Calculated lattice parameters a of crystals with the cubic perovskite structure

We calculated the lattice parameters a of 10 crystals with the cubic perovskite structure with r2SCAN. The calculations were run in VASP. The results are in the table. The column with the mean atomic mass needs no calculation. The formula is enough to find it.

```
crystal  a (Å)  mean atomic mass (u)
SrTiO3    3.94                    37
BaZrO3    4.21                    55
CrPTe3    5.27                    93
KCaF3     4.42                    27
NiBTe3    5.04                    90
CsSnBr3   5.84                    98
SrFeO3    3.77                    38
NaSnH3    4.20                    29
NiNF3     3.74                    26
TiMnF3    4.15                    32
```

The lattice parameter a and the mean atomic mass tend to rise together. A crystal with a larger lattice parameter a usually has a higher mean atomic mass too. An exception is KCaF3. Its lattice parameter a is larger than that of SrFeO3, at 4.42 Å against 3.77 Å. Its mean atomic mass is lower, though, at 27 u against 38 u.